### Density of states near the Fermi level, formation energy and lattice parameter a for a set of crystals of the CsCl type

This table covers 7 crystals of the CsCl type. The density of states near the Fermi level, formation energy and lattice parameter a shown for each were calculated with HSE06, with VASP as the code.

| crystal | DOS within 0.2 eV of the Fermi level (states/eV per atom) | formation energy (eV/atom) | a (Å) |
|---|---|---|---|
| CuAg | 0.3 | 0.0913 | 3.10 |
| AuSn | 0.4 | 0.0454 | 3.52 |
| CuPd | 0.2 | −0.2182 | 3.00 |
| CuAu | 0.2 | −0.0747 | 3.09 |
| TaPt | 1.0 | −0.3440 | 3.22 |
| NbPt | 1.0 | −0.3254 | 3.22 |
| TiPt | 0.9 | −0.8619 | 3.16 |

Broadly speaking, the crystals whose lattice parameter a is larger are also the ones whose density of states near the Fermi level is higher. One exception is AuSn compared with TaPt: AuSn has the larger lattice parameter a of the two (3.52 Å against 3.22 Å), yet its density of states near the Fermi level is lower (0.4 states/eV per atom against 1.0 states/eV per atom).